Using VASP 6.6.1 at the PBE+D3(BJ) level, the interlayer binding energy, mean nearest-neighbour distance, band gap and layer spacing were obtained for 8 sheets that contain platinum. They are listed below.

| crystal | form | binding energy of the two layers (J/m²) | mean nearest-neighbour distance (Å) | band gap (eV) | layer spacing (Å) |
|---|---|---|---|---|---|
| PtO2 | parallel, O over a deeper O | 0.424 | 2.046 | 1.5 | 4.225 |
| PtS2 | parallel, S over Pt | 0.412 | 2.388 | 1.2 | 5.370 |
| PtSeS | turned 180°, Se over S | 0.273 | 2.442 | 0.9 | 6.125 |
| PtTeSe | turned 180°, Te over Se | 0.287 | 2.596 | 0.4 | 6.431 |
| Pt3Te2Se4 | parallel, Se over Se | 0.385 | 2.580 | 0.0 | 15.816 |
| PtTe2 | parallel, Te over a deeper Te | 0.719 | 2.691 | 0.0 | 5.187 |
| Pt2TeS | turned 180°, S over Pt | 0.824 | 2.465 | 0.0 | 6.594 |
| PtBrCl | parallel, Br over Br | 0.387 | 2.569 | 0.0 | 5.052 |

There is a general tendency for the band gap to decrease as the mean nearest-neighbour distance increases. The tendency does not hold for PtTeSe and Pt2TeS. Although PtTeSe has the larger mean nearest-neighbour distance of the two (2.596 Å, 2.465 Å), its band gap of 0.4 eV is larger than the 0.0 eV of Pt2TeS. Averaged over the 4 crystals that contain tellurium, the band gap is 0.1 eV, against 0.9 eV for the rest. PtSeS and Pt2TeS have nearly the same mean nearest-neighbour distance (2.442 Å and 2.465 Å) but clearly different band gaps (0.9 eV and 0.0 eV).